The table lists 11 crystals of three elements with their elastic constant C44 and bulk modulus. We calculated these values with SevenNet-l3i5+D3(BJ), using SevenNet 0.13.0.

| crystal | C44 (GPa) | bulk modulus (GPa) |
|---|---|---|
| AlGaO3 (R32) | 99.0 | 220.55 |
| NbRhSi (half-Heusler) | 54.1 | 220.70 |
| NaNbO3 (R3c) | 30.8 | 109.22 |
| YScF6 (P-3m1) | 28.6 | 95.19 |
| LaScF6 (P-3m1) | 20.8 | 88.83 |
| ZnHgSe2 (P6_3mc) | 12.8 | 52.50 |
| MoTeSe (P-6m2) | 6.5 | 46.09 |
| Ga4Se3S (P3m1) | 6.1 | 35.84 |
| Ga4TeSe3 (P3m1) | 6.0 | 28.78 |
| ZnSnSe2 (R3m) | 5.4 | 30.51 |
| Al4Se3S (P3m1) | 5.2 | 31.18 |

Among these crystals, the bulk modulus is highest for NbRhSi (220.70 GPa). It is lowest for Ga4TeSe3 (28.78 GPa). In most cases, the crystals with a higher elastic constant C44 also have a higher bulk modulus. Compare Ga4TeSe3 with Al4Se3S. The elastic constant C44 is higher for Ga4TeSe3 (6.0 GPa against 5.2 GPa). The bulk modulus is lower for Ga4TeSe3 (28.78 GPa against 31.18 GPa).